This entry records calculated elastic constant C11 and band gap for 6 crystals that contain iron. All values were obtained with r2SCAN as implemented in GPAW.

| crystal | structure | C11 (GPa) | band gap (eV) |
|---|---|---|---|
| FePd3 | Cu3Au type | 246 | 0.000 |
| NbFeBi | half-Heusler | 299 | 0.832 |
| FeNi3 | Cu3Au type | 302 | 0.000 |
| NbFeSb | half-Heusler | 339 | 0.749 |
| NbFeP | half-Heusler | 377 | 0.716 |
| FeCo | WC type | 547 | 0.000 |

Comparing the band gap with the elastic constant C11 across the table reveals no clear pattern. Of the crystals in the table, FeCo has the highest elastic constant C11 (547 GPa) and FePd3 the lowest (246 GPa).